**Arsenic-doped crystals: calculated substitution energy and density of states near the Fermi level**

For 8 arsenic-doped crystals, we calculated the substitution energy and density of states near the Fermi level with PBEsol, using VASP. The results are collected in the table below.

```
crystal      crystal structure                             defect  substitution energy (eV)  DOS within 0.4 eV of the Fermi level (states/eV per atom)
Si5Sn3                      P1         As-doped, cell of 32 atoms                       0.3                                                      0.215
Zr3Ti3SiGe2              P-62m         As-doped, cell of 54 atoms                      -0.9                                                      0.715
NbPt2Si3                Pmc2_1         As-doped, cell of 24 atoms                       0.6                                                      0.286
Si2Ge5Sn                  P3m1         As-doped, cell of 32 atoms                       0.3                                                      0.148
Ti4AlGeC2                P-6m2         As-doped, cell of 32 atoms                      -0.2                                                      0.404
Hf3Te2Se2S2                  –  As-doped, sheet, cell of 27 atoms                       0.9                                                      0.140
PdPt3Si3Ge                  Pm         As-doped, cell of 32 atoms                       1.0                                                      0.275
CdPt3               Cu3Au type         As-doped, cell of 32 atoms                       0.2                                                      0.763
```

The highest density of states near the Fermi level in the table belongs to As-doped CdPt3 (0.763 states/eV per atom), and the lowest to As-doped Hf3Te2Se2S2 (0.140 states/eV per atom). In general, the substitution energy is lower where the density of states near the Fermi level is higher, with some exceptions. An example that departs from the trend is As-doped PdPt3Si3Ge. Its density of states near the Fermi level of 0.275 states/eV per atom lies above the 0.148 states/eV per atom of As-doped Si2Ge5Sn, yet its substitution energy is higher: 1.0 eV against 0.3 eV. The defects are neutral, and their energies are given for atoms exchanged with the pure elements.